Calculations with PBE+D3(BJ), performed in CP2K 2026.2, provide the formation energy, minimum optical phonon frequency and maximum zone-centre phonon frequency without LO shift of the 10 crystals that contain nitrogen gathered in the following table.

```
crystal,structure,formation energy (eV/atom),min. optical phonon at Γ (cm⁻¹),"max. phonon at Γ, no LO shift (cm⁻¹)"
Sn3N4,P6_3/m,0.378,-63,736
GeSn5N8,Pm,0.297,-101,776
GaSbAsN,Pmm2,0.236,65,433
GaInSbN,Pmm2,0.081,55,530
In2PN,Pmn2_1,0.017,41,499
InN,wurtzite,-0.002,82,554
Ga4SbPN2,I-42m,-0.038,96,451
GaIn2AsN2,Imm2,-0.083,78,554
Al2PN,R3m,-0.722,153,648
GaAlN2,R3m,-1.009,180,713
```

In most cases, a crystal with a higher formation energy than another has a lower minimum optical phonon frequency. Not every pair follows this pattern. Although GaSbAsN has a higher formation energy than In2PN, 0.236 eV/atom versus 0.017 eV/atom, its minimum optical phonon frequency of 65 cm⁻¹ is higher than that of In2PN, which is 41 cm⁻¹. In the table of phonon frequencies, negative values stand for imaginary frequencies. An imaginary frequency means that the structure is not stable in this form. It should be kept in mind that such calculations say nothing about whether every one of these crystals can be synthesised. Some are known only on paper.